For this screening we calculated the volume per atom, formation energy and net spin moment per atom of 10 crystals of space group R-3m using PBE+U as implemented in VASP 6.6.1, and the results are collected in the table.

| crystal | volume per atom (Å³) | formation energy (eV/atom) | net moment per atom (μB) |
|---|---|---|---|
| Li2Eu2Fe15 | 13.9 | 0.195 | 1.0 |
| EuInCu5 | 16.7 | −0.135 | 1.0 |
| MgMn3CoO8 | 11.4 | −1.963 | 0.9 |
| Mn3Pb2O8 | 14.1 | −1.727 | 0.7 |
| Fe3Co3O8 | 10.7 | −1.554 | 0.6 |
| Gd2Ga2Rh15C3 | 15.0 | −0.149 | 0.6 |
| Cr3CdNiO8 | 12.8 | −1.725 | 0.6 |
| Cs4MgNi3F12 | 16.3 | −2.842 | 0.3 |
| Li4ScCo3O8 | 8.7 | −2.119 | 0.0 |
| VTl2AgF6 | 17.3 | −2.383 | 0.0 |

There is a general tendency for a higher formation energy to come with a larger net spin moment per atom, with some exceptions. Not every crystal fits, though. MgMn3CoO8 has a net spin moment per atom of 0.9 μB against 0.6 μB for Fe3Co3O8, but its formation energy, at −1.963 eV/atom, is lower than the −1.554 eV/atom of Fe3Co3O8. At the top of the range, the formation energy of Li2Eu2Fe15 is highest, at 0.195 eV/atom. At the bottom sits Cs4MgNi3F12, with −2.842 eV/atom.